**Table of formation energy and density of states near the Fermi level for crystals that contain niobium**

For 9 crystals that contain niobium, formation energy and density of states near the Fermi level were computed with PBEsol, using Quantum ESPRESSO, and are collected below. Mean atomic mass comes from the chemical formula, not from the calculations.

| crystal | structure | mean atomic mass (u) | formation energy (eV/atom) | DOS within 0.2 eV of the Fermi level (states/eV per atom) |
|---|---|---|---|---|
| K2NbCuO4 | P-6m2 | 37 | −1.6190 | 0.2 |
| NaLaTiNbO6 | F-43m | 40 | −2.9588 | 0.2 |
| Ta2NbC3 | Immm | 82 | −0.6824 | 0.3 |
| Ti4NbN5 | R-3m | 35 | −1.8137 | 0.4 |
| NbMo2CN2 | Pm | 54 | −0.5847 | 0.4 |
| NbWC2 | P-6m2 | 75 | −0.1610 | 0.4 |
| TiNbO4 | Imm2 | 34 | −2.7734 | 0.6 |
| LiNbF3 | P6_3/mmc | 31 | −2.0226 | 1.2 |
| NbV | P2_1/m | 72 | 0.0696 | 1.6 |

On the whole, mean atomic mass and formation energy rise together. Where the mean atomic mass is higher, the formation energy is mostly higher too. Not every pair follows the tendency. The mean atomic mass of NaLaTiNbO6 is higher than that of Ti4NbN5 (40 u versus 35 u), while its formation energy of −2.9588 eV/atom is lower than the −1.8137 eV/atom of Ti4NbN5. The 3 crystals that contain titanium have a mean formation energy of −2.5153 eV/atom, against −0.8334 eV/atom for the rest.